**Crystals of space group P4/mbm that contain oxygen: formation energy and band gap**

This page collects calculated values of formation energy and band gap for 15 crystals of space group P4/mbm that contain oxygen. All calculations were carried out in GPAW 26.7.0 with PBEsol.

| crystal | formation energy (eV/atom) | band gap (eV) |
|---|---|---|
| ReWO6 | -1.9415 | 0.000 |
| ReMoO6 | -1.8234 | 0.000 |
| MoSO6 | -1.0051 | 0.000 |
| SrSnO3 | -2.3169 | 1.761 |
| Sr2NbRuO6 | -2.4961 | 0.000 |
| Sr2HfTiO6 | -3.3134 | 2.002 |
| SrZrO3 | -3.3754 | 3.244 |
| AgSbO3 | -0.9195 | 0.000 |
| Sr2RuSnO6 | -2.0790 | 0.000 |
| SrHfO3 | -3.4006 | 3.632 |
| SrTiO3 | -3.2352 | 1.853 |
| Sr2HfSnO6 | -2.8738 | 3.025 |
| SrNbO3 | -2.9491 | 0.000 |
| NaNbO3 | -2.5689 | 1.644 |
| Sr2ZrHfO6 | -3.3963 | 3.857 |

There is a general tendency for the formation energy to decrease as the band gap increases, with some departures from it. A case that does not fit is the comparison of SrSnO3 (band gap 1.761 eV, formation energy -2.3169 eV/atom) with SrNbO3 (band gap 0.000 eV, formation energy -2.9491 eV/atom), where the larger band gap is accompanied by a higher formation energy.